The following table holds calculated values of the band gap, volume per atom and lattice parameter c for 6 crystals of space group R-3c that contain hydrogen. The calculations were done with PBE in VASP 6.6.1. The column with the mean atomic mass is given by the formula alone and is not a calculated result.

```
crystal  band gap (eV)  mean atomic mass (u)  volume per atom (Å³)    c (Å)
CoH3             0.000                    15                   5.5  10.0034
RuH3             0.000                    26                   6.5   9.4452
RhH3             0.160                    26                   6.8  10.7658
IrH3             0.696                    49                   7.0  10.8545
AlH3             2.180                     8                   8.6  11.8328
TaHO3            2.416                    46                   9.1  14.4324
```

Of all crystals listed, TaHO3 has the largest volume per atom, at 9.1 Å³, and CoH3 the smallest, at 5.5 Å³. The volume per atom and the band gap broadly rise together: the crystals with a larger volume per atom mostly have a larger band gap.

PBE usually gives volumes slightly larger than measured, and so densities that are slightly too low.